**Results for crystals that contain gallium: density and volume per atom**

We calculated the density and volume per atom of 9 crystals that contain gallium with GFN1-xTB, using tblite 0.8.0, and collected the results in this table. The mean atomic mass column comes straight from the chemical formula, not from the calculations.

```
crystal,structure,density (g/cm³),mean atomic mass (u),volume per atom (Å³)
AlGa3As2P2,R3m,4.104,55.99,22.7
AlGa3As2P2,Amm2,4.096,55.99,22.7
AlGaInAsP2,Cm,4.151,58.07,23.2
Ga3InSbN3,P3m1,6.497,60.97,15.6
GaAlAs2,P1,4.490,61.64,22.8
Ga3BAs4,P3m1,5.088,64.96,21.2
AlGa2As3,P-4m2,4.665,65.20,23.2
AlGa6As7,R3m,4.852,69.27,23.7
GaIn6As6P,R3m,5.435,88.51,27.0
```

On the whole, a higher density goes along with a higher mean atomic mass in this table. Compare Ga3InSbN3 with AlGa2As3. Although the density of Ga3InSbN3 is higher (6.497 g/cm³ against 4.665 g/cm³), its mean atomic mass is lower, at 60.97 u against 65.20 u.

Why is AlGa2As3 less dense than Ga3InSbN3 when its atoms are heavier? Its volume per atom is 23.2 Å³, against 15.6 Å³ for Ga3InSbN3. Density is mean atomic mass divided by that volume, so the larger volume decides it. The density ranges from 4.096 g/cm³ for AlGa3As2P2 (Amm2) up to 6.497 g/cm³ for Ga3InSbN3.